Values of change in volume per atom, distance to the site's neighbours and maximum gap near the Fermi level for point defects in crystals that contain oxygen

This table gives calculated change in volume per atom, distance to the site's neighbours and maximum gap near the Fermi level for 11 point defects in crystals that contain oxygen. The calculations used PBE and were run in VASP.

```
crystal    crystal structure                      defect  change in volume (%)  mean distance to neighbours (Å)  max. gap near the Fermi level (eV)
GaIn3O6                   R3                    8.33% Ce                   2.3                            2.315                                1.32
Mg2B2O5                  P-1                    12.5% Ga                   2.5                            2.247                                2.84
ZrHfO4                    Pc                     6.25% F                   0.5                            2.214                                3.77
In2CdO4               spinel  Zr-doped, cell of 28 atoms                   1.1                            2.138                                1.01
SnSiO4              I4_1/amd                    16.7% Ta                   1.0                            2.136                                2.00
ZnBeO2                  P3m1                    11.1% In                   2.2                            2.103                                0.50
In2O3                   R-3c                    12.5% Ga                  -3.2                            2.077                                1.01
SnPb2O4             P4_2/mbc  Ta-doped, cell of 28 atoms                   0.3                            2.027                                1.90
BaTiO3                   R3m  Ta-doped, cell of 35 atoms                  -1.4                            2.014                                2.03
Li2TaNbO6                R-3   W-doped, cell of 40 atoms                   0.0                            1.949                                2.56
Zn2SnO4                 Imma  Si-doped, cell of 28 atoms                  -4.2                            1.863                                1.01
```

In most cases, a crystal with a larger distance to the site's neighbours than another also has the larger change in volume per atom of the two. The tendency does not hold for ZrHfO4 with 6.25% F and ZnBeO2 with 11.1% In: ZrHfO4 with 6.25% F has the larger distance to the site's neighbours of the two, 2.214 Å against 2.103 Å, but its change in volume per atom, 0.5 %, is smaller than that of ZnBeO2 with 11.1% In, 2.2 %. Similarly, In2O3 with 12.5% Ga has a larger distance to the site's neighbours than W-doped Li2TaNbO6 (2.077 Å and 1.949 Å, respectively), whereas its change in volume per atom is smaller, at -3.2 % against 0.0 % for W-doped Li2TaNbO6. At 2.5 %, Mg2B2O5 with 12.5% Ga has the largest change in volume per atom in the table, and Si-doped Zn2SnO4, at -4.2 %, has the smallest.